**Density and mean nearest-neighbour distance computed for a set of crystals that contain aluminium**

Below are the density and mean nearest-neighbour distance of 11 crystals that contain aluminium. They were calculated with LAMMPS 22 Jul 2025, using MEAM. Mean atomic masses were taken from the formulas and did not come from the calculations.

| crystal | structure | mean atomic mass (u) | density (g/cm³) | mean nearest-neighbour distance (Å) |
|---|---|---|---|---|
| Al3Pt5 | Pbam | 132.0 | 15.28 | 2.60 |
| Al4Pt | I4/m | 60.6 | 6.66 | 2.71 |
| Al5Co4Ni | P4/m | 42.9 | 6.06 | 2.47 |
| TiAl | CsCl type | 37.4 | 3.68 | 2.80 |
| TiAl | P3m1 | 37.4 | 3.65 | 2.85 |
| Al8Co3 | C2/m | 35.7 | 4.35 | 2.63 |
| TiAl2 | I4_1/amd | 33.9 | 3.42 | 2.83 |
| Al6Co | I4/mmm | 31.5 | 3.47 | 2.68 |
| MgAl3 | P6_3/mmc | 26.3 | 2.40 | 2.87 |
| MgAl | Pmma | 25.6 | 2.14 | 2.92 |
| Mg3Al | P6_3/mmc | 25.0 | 1.93 | 3.06 |

Of all entries, the mean nearest-neighbour distance of Mg3Al was largest (3.06 Å), and that of Al5Co4Ni was smallest (2.47 Å). As a tendency, the mean nearest-neighbour distance was smaller for crystals with a higher density.

Al4Pt was an exception when compared with Al8Co3. Its density was higher, 6.66 g/cm³ against 4.35 g/cm³, and yet its mean nearest-neighbour distance was larger, 2.71 Å against 2.63 Å. The comparison of TiAl (CsCl type) with Al6Co gave another exception. TiAl (CsCl type) had the higher density, at 3.68 g/cm³ against 3.47 g/cm³, and yet its mean nearest-neighbour distance was larger, at 2.80 Å against 2.68 Å.